## A table of formation energy and band gap for crystals of three elements

I calculated the formation energy and band gap of 6 crystals of three elements with PBE. The program used was VASP 6.6.1. The results are collected in the table. The mean atomic mass follows from the formula alone. No calculation was needed for it.

| crystal | mean atomic mass (u) | formation energy (eV/atom) | band gap (eV) |
|---|---|---|---|
| CoCu2Pt (P2/m) | 95 | -0.01 | 0.0 |
| Zn2TeSe (R-3m) | 84 | -0.27 | 0.0 |
| Zr4CoCu (I422) | 81 | -0.18 | 0.0 |
| BaPtF6 (R-3) | 56 | -2.39 | 2.5 |
| ZrSiO4 (Pmmm) | 31 | -2.71 | 1.4 |
| Sc2CO (R3m) | 29 | -1.57 | 1.1 |

In most cases, a higher formation energy goes with a smaller band gap. One exception can be seen when BaPtF6 is compared with ZrSiO4. BaPtF6 has the higher formation energy, -2.39 eV/atom against -2.71 eV/atom. But its band gap is larger, 2.5 eV against 1.4 eV.